**Table of substitution energy and change in volume per atom for silicon-doped crystals that contain phosphorus**

This data set holds 18 silicon-doped crystals that contain phosphorus with their substitution energy and change in volume per atom, all calculated with MACE-MPA-0 using MACE 0.3.16.

```
crystal      crystal structure                                                               defect  substitution energy (eV)  change in volume (%)
Ga4PN3                   P-43m                                           Si-doped, cell of 32 atoms                     1.919                   3.2
B2PN                       R3m                                           Si-doped, cell of 28 atoms                     1.475                  -0.4
Al2SbP                     R3m                                           Si-doped, cell of 28 atoms                     0.532                  -1.8
SnP                  rock salt                                           Si-doped, cell of 32 atoms                     0.746                   0.3
Ga4SbAsP2                  R3m                                           Si-doped, cell of 32 atoms                     0.868                  -0.5
Al2InAsP2                 P3m1                                           Si-doped, cell of 54 atoms                     1.412                   0.0
In2SbP                     R3m                                           Si-doped, cell of 28 atoms                     1.190                  -1.8
In4SbP3                  P-43m                                           Si-doped, cell of 32 atoms                     0.532                  -1.6
Li3P                  P6_3/mmc   Si-doped, +2% biaxial strain in the (0001) plane, cell of 72 atoms                     2.270                   0.3
NaSnP                   Cmc2_1  Si-doped, +1% biaxial strain in the (10-10) plane, cell of 24 atoms                     1.220                   0.8
InP                  rock salt                                           Si-doped, cell of 32 atoms                     0.002                  -1.6
Al6Sb3As2P                P3m1                                           Si-doped, cell of 48 atoms                     0.639                  -1.2
In4SbAs2P                  R3m                                           Si-doped, cell of 32 atoms                     0.653                  -1.9
Al3Ga3As4P2               P3m1                                           Si-doped, cell of 36 atoms                     0.543                  -0.9
Al4SbAsP2                  R3m                                           Si-doped, cell of 32 atoms                     0.604                  -1.4
Al4Ga4As5P3                 Pm                                           Si-doped, cell of 32 atoms                     1.660                   1.0
GaInP2                    P3m1                                           Si-doped, cell of 32 atoms                     0.394                  -2.3
TaNb2AsP2                   Cm                                           Si-doped, cell of 36 atoms                     1.174                   0.5
```

The highest substitution energy in the table belonged to Si-doped Li3P (2.270 eV), the lowest to Si-doped InP (0.002 eV). A larger change in volume per atom tended to go with a higher substitution energy in this table. Si-doped Al3Ga3As4P2 and Si-doped In2SbP did not fit this. The change in volume per atom of Si-doped Al3Ga3As4P2 was larger (-0.9 % against -1.8 %), but its substitution energy, 0.543 eV, was lower than the 1.190 eV of Si-doped In2SbP. Each defect was neutral, and its energy was referenced to the pure elements with which atoms were exchanged.